**Crystals that contain sodium compared by minimum direct gap and volume per atom**

For 11 crystals that contain sodium, the table gives the minimum direct gap and volume per atom as calculated with PBEsol+D3 in GPAW 26.7.0.

```
crystal,structure,minimum direct gap (eV),volume per atom (Å³)
CsNa2Bi,Heusler,0.21,32.687
CsNa2As,Heusler,0.65,27.701
CsNa2Sb,Heusler,0.91,31.062
CsNa2P,Heusler,1.05,26.061
Na3AsS4,I-43m,1.32,20.803
NaBeSb,P6_3/mmc,1.58,21.876
Na3SbS4,I-43m,1.87,21.870
Na3PS4,I-43m,2.04,20.154
Na2GeO3,Cmc2_1,3.31,13.761
NaClF2,R-3m,3.38,15.158
Na2SiO3,Cmc2_1,4.29,12.739
```

The minimum direct gap and the volume per atom run in opposite directions, with a larger minimum direct gap generally going with a smaller volume per atom. Compared with CsNa2As, CsNa2Sb has a larger minimum direct gap (0.91 eV against 0.65 eV) but a larger volume per atom (31.062 Å³ against 27.701 Å³), contrary to the trend. Moving one element down its group gives the series CsNa2P 1.05 eV, CsNa2As 0.65 eV, CsNa2Sb 0.91 eV, CsNa2Bi 0.21 eV, but the minimum direct gap does not change in one direction.